Values of mean nearest-neighbour distance and density are given for 12 crystals of space group P2/m. They were obtained from PET-OMAD-S calculations run in UPET. Mean atomic mass: computed from the formula, independent of the calculations.

| crystal | mean nearest-neighbour distance (Å) | density (g/cm³) | mean atomic mass (u) |
|---|---|---|---|
| LaAlAu3Sn | 2.801 | 11.6 | 145.9 |
| CuAu3Sn2Sb2 | 2.735 | 10.8 | 141.9 |
| PtSnTe4 | 2.787 | 8.4 | 137.4 |
| Cu3AuSn4 | 2.613 | 9.3 | 107.8 |
| PtSnSe4 | 2.552 | 7.4 | 104.9 |
| MgGaTe2I | 2.798 | 5.1 | 95.2 |
| PtSnS4 | 2.403 | 6.2 | 73.7 |
| Zr2TaNbSi4 | 2.582 | 6.7 | 71.1 |
| ZrTiN2 | 2.166 | 6.6 | 41.8 |
| ScGaN2 | 2.132 | 5.7 | 35.7 |
| Sc7InN8 | 2.223 | 5.0 | 33.8 |
| SiGe3O8 | 1.838 | 5.7 | 31.2 |

The mean nearest-neighbour distance is largest for LaAlAu3Sn and smallest for SiGe3O8, at 2.801 Å and 1.838 Å respectively. A larger mean nearest-neighbour distance mostly goes with a higher mean atomic mass in these crystals. A deviation: MgGaTe2I has mean nearest-neighbour distance 2.798 Å and mean atomic mass 95.2 u, while CuAu3Sn2Sb2 has mean nearest-neighbour distance 2.735 Å and mean atomic mass 141.9 u. Although the mean nearest-neighbour distance of MgGaTe2I is larger, its mean atomic mass is lower.